**Computed densities of states near the Fermi level of selected crystals of space group P4mm**

The densities of states near the Fermi level of 16 crystals of space group P4mm were computed with VASP, using PBE, and are shown in the following table. Structural relaxation was done beforehand, with PBEsol. The mean atomic mass column needs no calculation, since it follows from the formula alone.

| crystal | mean atomic mass (u) | DOS within 0.2 eV of the Fermi level (states/eV per atom) |
|---|---|---|
| LiSc | 26 | 1.2 |
| Al3Ni2Au3 | 99 | 0.4 |
| TiVIn3Cu3 | 79 | 0.7 |
| Nb2V2SiGe | 65 | 0.5 |
| Al3Ni2Ag3 | 65 | 0.4 |
| Ca2In3As3 | 81 | 0.3 |
| Fe2Ni3Pt3 | 109 | 0.9 |
| Co3Ag3Sb2 | 93 | 1.0 |
| YTaCu2Si4 | 64 | 0.3 |
| AlFeCoNi | 50 | 0.9 |
| LiLaZn4Ge4 | 70 | 0.2 |
| Ca2Al3As3 | 48 | 0.2 |
| Li2Fe2AsP | 39 | 0.6 |
| KTi2PC | 36 | 0.3 |
| V2Mn2SiGe | 52 | 0.7 |
| InFeCuMo | 83 | 0.8 |

If we separate the 4 crystals that contain iron from the rest, their mean density of states near the Fermi level is 0.8 states/eV per atom, against 0.5 states/eV per atom for the rest. The mean atomic mass does not follow the density of states near the Fermi level in any clear way here.